Calculated density and c-axis product of resistivity and mean free path of crystals that contain niobium

This table contains calculated density and c-axis product of resistivity and mean free path for 14 crystals that contain niobium. Method: PBEsol. Program: unnamed code.

| crystal | structure | density (g/cm³) | c-axis product of resistivity and mean free path (×10⁻¹⁶ Ω m²) |
|---|---|---|---|
| NbS | WC type | 6.8 | 6.02 |
| TiNbCu | P4/nmm | 7.5 | 15.91 |
| NbVC | P3m1 | 7.0 | 19.94 |
| NbAlRh2 | P4/mmm | 9.5 | 8.31 |
| NbMo2 | CdI2 type | 9.9 | 6.51 |
| HfNbSi2 | P4/mmm | 7.8 | 11.02 |
| ZrNbN | P3m1 | 7.5 | 23.12 |
| Ti2NbC2N | I4mm | 6.2 | 8.56 |
| TiNbMo | I4mm | 8.1 | 9.95 |
| TaNbMoP3 | P-6 | 8.5 | 14.77 |
| Ta2NbCN2 | P-6m2 | 12.6 | 37.58 |
| Nb2Mo | P-3m1 | 9.4 | 5.69 |
| NbWSiC | P3m1 | 10.1 | 11.00 |
| TiNbGe | P3m1 | 7.0 | 71.83 |

The highest density in the table belongs to Ta2NbCN2 (12.6 g/cm³), the lowest density to Ti2NbC2N (6.2 g/cm³). Sorting the entries by density does not bring the c-axis product of resistivity and mean free path into any clear order.